The band gap and effective electron mass shown for these 8 crystals that contain sodium come from mBJ calculations run in VASP. All structures come from an earlier relaxation with r2SCAN. The mean atomic mass is not a calculated result but follows from the formula.

| crystal | structure | band gap (eV) | electron mass (mₑ) | mean atomic mass (u) |
|---|---|---|---|---|
| KNaIn2Te4 | I422 | 1.52 | 0.325 | 100.3 |
| NaAg7O4 | R-3m | 1.06 | 1.019 | 70.2 |
| NaHf2BiO6 | P4mm | 4.21 | 1.054 | 68.5 |
| NaLiBi2O6 | R32 | 1.28 | 0.703 | 54.4 |
| NaLaSn2O6 | I-42m | 3.71 | 0.412 | 49.5 |
| KNaH2S2 | Pm | 5.41 | 0.680 | 21.4 |
| NaAlSiO4 | P6_3 | 7.72 | 0.587 | 20.3 |
| KNaH4N2 | Pm | 4.84 | 0.616 | 11.8 |

- At 7.72 eV, the band gap of NaAlSiO4 is the largest in the table. That of NaAg7O4, at 1.06 eV, is the smallest.
- Crystals with a larger band gap tend to have a lower mean atomic mass, though not in every case.
- KNaIn2Te4 runs against this: its band gap is larger than that of NaAg7O4 (1.52 eV against 1.06 eV), yet its mean atomic mass is higher (100.3 u against 70.2 u).